**Results for crystals with the wurtzite structure: band gaps**

Using GPAW at the r2SCAN+D3(BJ) level, we calculated the band gaps of 6 crystals with the wurtzite structure. The table summarizes the results. The structures used here were obtained from an earlier relaxation with r2SCAN. Mean atomic masses follow from the composition and are not outputs of the calculations.

```
crystal	mean atomic mass (u)	band gap (eV)
CdTe	120	1.190
CdSe	96	1.069
CdS	72	1.585
ZnSe	72	1.927
MgSe	52	3.380
AlP	29	2.305
```

In most cases, the mean atomic mass is lower where the band gap is larger. CdTe departs from this trend: its band gap of 1.190 eV exceeds the 1.069 eV of CdSe, yet its mean atomic mass of 120 u is higher than the 96 u of CdSe. The mean band gap is 1.281 eV among the 3 crystals that contain cadmium and 2.537 eV among the others.